Mean nearest-neighbour distance and minimum direct gap for sheets that contain tungsten

The values in the table are not measured but calculated: mean nearest-neighbour distance and minimum direct gap for 11 sheets that contain tungsten, obtained with rev-vdW-DF2 in VASP.

| crystal | form | mean nearest-neighbour distance (Å) | minimum direct gap (eV) |
|---|---|---|---|
| WO2 | turned 180°, O over O | 2.0508 | 1.738 |
| WMoBr4O4 | 2 layers | 2.0562 | 1.023 |
| WS2 | turned 180°, S over S | 2.4154 | 1.896 |
| W2SeS3 | 3 layers | 2.4348 | 1.177 |
| WMoSe2S2 | 2 layers | 2.4546 | 0.948 |
| WMoTeS3 | 2 layers | 2.4578 | 0.793 |
| WSeS | 4 layers | 2.4619 | 1.698 |
| W2TeS3 | 2 layers | 2.4644 | 1.495 |
| W4Se7S | single layer | 2.4990 | 1.604 |
| WMo2Se6 | 2 layers | 2.5390 | 1.452 |
| W2Te3S | 2 layers | 2.5724 | 1.047 |

Knowing the mean nearest-neighbour distance of a crystal here tells us little about its minimum direct gap. In this set, no crystal has a mean nearest-neighbour distance above that of W2Te3S (2.5724 Å), and none has one below that of WO2 (2.0508 Å). The mean nearest-neighbour distance is 2.4546 Å for WMoSe2S2 and 2.4619 Å for WSeS, nearly the same. The minimum direct gap, however, is 0.948 eV for the first and 1.698 eV for the second.